We used GPAW 26.7.0 with LDA to calculate the formation energy, volume per atom and density of 8 crystals of four elements, and the table summarizes what came out.

| crystal | structure | formation energy (eV/atom) | volume per atom (Å³) | density (g/cm³) |
|---|---|---|---|---|
| ZrNbMoC2 | R3m | −0.580 | 12.7 | 7.98 |
| Ta2NbVC4 | Pmm2 | −0.607 | 10.3 | 11.18 |
| InB2As2P | P3m1 | 0.133 | 16.6 | 5.28 |
| TiCo6Si2Ge4 | P-6m2 | −0.506 | 11.8 | 8.06 |
| Hf2TiWO8 | Cmmm | −3.232 | 11.4 | 8.70 |
| Al3InAs3P | Pm | −0.414 | 22.8 | 4.10 |
| ZnGaCuSe3 | Cm | −0.518 | 21.2 | 5.70 |
| AlGaSbP | P3m1 | −0.203 | 24.0 | 4.32 |

The density tends to run against the volume per atom, being lower for most crystals whose volume per atom is larger. A counterexample is ZnGaCuSe3, whose volume per atom (21.2 Å³) is larger than that of InB2As2P (16.6 Å³) but whose density (5.70 g/cm³) is higher than the value for InB2As2P (5.28 g/cm³). That ZnGaCuSe3 is denser than InB2As2P while having the larger volume per atom follows from the heavier atoms of ZnGaCuSe3, 72.6 u on average against 52.9 u, as density is mean atomic mass over volume per atom. Calculations of this kind do not show whether all of these crystals can be made, and some of them exist only on paper.